# Change in volume per atom, gap between filled and empty levels and distance to the site's neighbours of point defects in crystals that contain germanium

We calculated the change in volume per atom, gap between filled and empty levels and distance to the site's neighbours of 10 point defects in crystals that contain germanium with HSE06, using the unnamed code, and collected the results in the table.

| crystal | crystal structure | defect | change in volume (%) | gap between filled and empty levels (eV) | mean distance to neighbours (Å) |
|---|---|---|---|---|---|
| GeTe | R3m | Ru-doped, cell of 32 atoms | -2.553 | 0.58 | 2.76 |
| Ge | P6_3/mmc | H-doped, cell of 48 atoms | -1.286 | 0.00 | 2.45 |
| Na2Ge3P3 | C2/m | Mg-doped, cell of 32 atoms | -0.984 | 0.00 | 3.32 |
| GeSe2 | I-42d | In-doped, cell of 48 atoms | -0.013 | 0.00 | 2.59 |
| In2GeTe | I-42d | As-doped, cell of 32 atoms | 0.900 | 0.00 | 2.68 |
| GeO2 | rutile | 6.25% Se | 1.520 | 2.95 | 1.98 |
| CdGeP2 | I-42d | Pb-doped, cell of 40 atoms | 1.732 | 0.79 | 2.80 |
| K2Ge2Pb2O7 | P-3 | Cs-doped, cell of 39 atoms | 2.218 | 4.27 | 3.09 |
| GeS2 | I-42d | 5% Te | 2.696 | 2.97 | 2.54 |
| Ga4GeO8 | C2/m | 6.25% S | 5.119 | 3.14 | 2.24 |

Ga4GeO8 with 6.25% S has the largest change in volume per atom, 5.119 %, and Ru-doped GeTe the smallest, -2.553 %. In most cases a crystal with a larger gap between filled and empty levels than another also has a larger change in volume per atom. An exception is Ru-doped GeTe: its gap between filled and empty levels is larger than that of In-doped GeSe2 (0.58 eV against 0.00 eV), yet its change in volume per atom is smaller (-2.553 % against -0.013 %). Mean change in volume per atom: 2.952 % for the 3 crystals that contain oxygen, 0.070 % for all others.